## A table of density and density of states near the Fermi level for crystals that contain iridium

Here we summarize revPBE calculations in the unnamed code of the density and density of states near the Fermi level for 6 crystals that contain iridium.

| crystal | density (g/cm³) | DOS within 0.2 eV of the Fermi level (states/eV per atom) |
|---|---|---|
| FeIr3 (Cu3Au type) | 18.5 | 1.152 |
| ScIr3 (Cu3Au type) | 16.6 | 1.071 |
| HfIr3 (Cu3Au type) | 19.9 | 0.734 |
| ZrIr3 (Cu3Au type) | 17.5 | 0.720 |
| NbAl2Ir (I-4m2) | 9.0 | 0.652 |
| TaIr3 (Cu3Au type) | 20.7 | 0.367 |

The density is highest for TaIr3, with 20.7 g/cm³, and lowest for NbAl2Ir, with 9.0 g/cm³. We see no clear trend linking the density to the density of states near the Fermi level in this set.